## Band gap and effective hole mass for a set of sheets that contain molybdenum

This table holds 7 sheets that contain molybdenum. The band gap and effective hole mass shown for each were calculated with r2SCAN in VASP. Before these calculations, I relaxed the crystal structures with a different method, PBE+D3(BJ).

```
crystal           form  band gap (eV)  hole mass (mₑ)
WMoSe2S2  single layer          1.798           0.529
WMoSe4    single layer          1.648           0.531
MoS2      single layer          1.901           0.558
Mo2SeS3   single layer          1.815           0.593
WMoSeS3       2 layers          1.208           1.023
MoSe2         2 layers          1.234           1.217
CdMoTeO6      2 layers          3.396           5.968
```

Of all entries, CdMoTeO6 has the largest band gap, at 3.396 eV, and WMoSeS3 the smallest, at 1.208 eV. Band gap does not follow effective hole mass here in any way I can make out.